## Band gaps: crystals of space group C2

We calculated the band gaps of 12 crystals of space group C2 with HSE06, using VASP 6.6.1. The table collects the results. Structure relaxation was done separately, with r2SCAN. Mean atomic mass comes straight from the formula, not from the calculations.

| crystal | mean atomic mass (u) | band gap (eV) |
|---|---|---|
| Li7Mn4CoO12 | 22 | 2.3 |
| Ge3SnS8 | 49 | 3.3 |
| Mg2Ge2As3P | 56 | 1.8 |
| Sc2In2As3F3 | 60 | 0.9 |
| Al3GaIn2Sb2As4 | 77 | 1.0 |
| Zn2Sn2As3P | 78 | 0.9 |
| In2CdSe2S2 | 81 | 2.1 |
| Zn2Sn2SbAs2P | 84 | 0.7 |
| Cd4Ge3SnAs8 | 87 | 0.4 |
| Ga2In3Sb5 | 109 | 0.4 |
| Cd4Sb6ICl | 112 | 1.5 |
| Cd4Bi6ICl | 155 | 0.8 |

Averaged over the 6 crystals that contain arsenic, the band gap is 0.9 eV. Over the remaining ones it is 1.7 eV. Crystals with a larger band gap mostly have a lower mean atomic mass. In2CdSe2S2 and Sc2In2As3F3 go against this. In2CdSe2S2 has the larger band gap, 2.1 eV to 0.9 eV, while its mean atomic mass of 81 u is higher than the 60 u of Sc2In2As3F3. Compare Cd4Sb6ICl with Zn2Sn2SbAs2P as well. The band gap is larger for Cd4Sb6ICl (1.5 eV) than for Zn2Sn2SbAs2P (0.7 eV), and still the mean atomic mass of Cd4Sb6ICl is higher: 112 u against 84 u.